# Crystals of space group P-62m: density, bulk modulus, formation energy and lattice parameter a

All values in the table are calculated results: the density, bulk modulus, formation energy and lattice parameter a of 11 crystals of space group P-62m, obtained with PBEsol in GPAW.

| crystal | density (g/cm³) | bulk modulus (GPa) | formation energy (eV/atom) | a (Å) |
|---|---|---|---|---|
| BaCl2 | 4.09 | 39 | −2.63 | 7.995 |
| Ta2NbP3 | 9.75 | 211 | −1.05 | 5.693 |
| CaAgAs | 5.97 | 71 | −0.80 | 7.106 |
| Mo6Si2Ge | 8.90 | 249 | −0.20 | 6.974 |
| TiWGe | 10.90 | 203 | −0.31 | 7.010 |
| Ti3Nb3SiGe2 | 6.92 | 177 | −0.66 | 6.806 |
| NaSrSb | 4.15 | 32 | −0.84 | 8.169 |
| Ti3Ta3SiGe2 | 10.04 | 186 | −0.58 | 6.788 |
| Ga2InTl3C3 | 8.88 | 70 | 0.82 | 6.171 |
| Zr3Ti3SiGe2 | 6.23 | 144 | −0.85 | 7.003 |
| Ca3Ag3As2P | 5.71 | 73 | −0.80 | 7.057 |

Mo6Si2Ge comes out with the highest bulk modulus in the table, 249 GPa, while NaSrSb has the lowest, 32 GPa. When we compare the density with the bulk modulus, we see that a higher density usually comes with a higher bulk modulus.

One case that goes against this is TiWGe compared with Mo6Si2Ge. With a density of 10.90 g/cm³ against 8.90 g/cm³, TiWGe has the higher density, but its bulk modulus of 203 GPa is lower than the 249 GPa of Mo6Si2Ge. Ga2InTl3C3 compared with Zr3Ti3SiGe2 does not follow the tendency either. With 8.88 g/cm³ against 6.23 g/cm³, Ga2InTl3C3 has the higher density, yet Ga2InTl3C3 has a bulk modulus of 70 GPa, which is lower than the 144 GPa we got for Zr3Ti3SiGe2. Mo6Si2Ge and Ga2InTl3C3 have nearly the same density (8.90 g/cm³ and 8.88 g/cm³), but their bulk moduli are clearly different (249 GPa and 70 GPa). The 5 crystals that contain germanium have a mean bulk modulus of 192 GPa, compared with 83 GPa for the others.